Here are volume per atom, maximum atomic spin moment and Fermi velocity for 8 crystals that contain palladium. None of these are measured. They were calculated with PW91 in VASP.

| crystal | volume per atom (Å³) | max. spin moment of an atom (μB) | mean Fermi velocity (×10⁵ m/s) |
|---|---|---|---|
| FePd (CsCl type) | 14.169 | 3.042 | 2.702 |
| FePd (R-3m) | 13.926 | 2.885 | 3.676 |
| CoPd (CsCl type) | 13.520 | 1.952 | 2.352 |
| CoPd (WC type) | 13.410 | 1.917 | 3.156 |
| CoPd (R-3m) | 13.391 | 1.883 | 3.345 |
| NiPd (R-3m) | 13.384 | 0.788 | 2.752 |
| Ni3Pd (P4/mmm) | 12.119 | 0.685 | 2.293 |
| Co3Pd (P4/mmm) | 12.105 | 1.744 | 2.868 |

The maximum atomic spin moment ranges from 0.685 μB for Ni3Pd to 3.042 μB for FePd (CsCl type). Crystals with a larger volume per atom mostly have a larger maximum atomic spin moment as well.

NiPd and Co3Pd are one exception. The volume per atom of NiPd is larger (13.384 Å³ against 12.105 Å³). But its maximum atomic spin moment is smaller (0.788 μB against 1.744 μB). Ni3Pd and Co3Pd have nearly the same volume per atom: 12.119 Å³ and 12.105 Å³. Their maximum atomic spin moment differs clearly: 0.685 μB against 1.744 μB.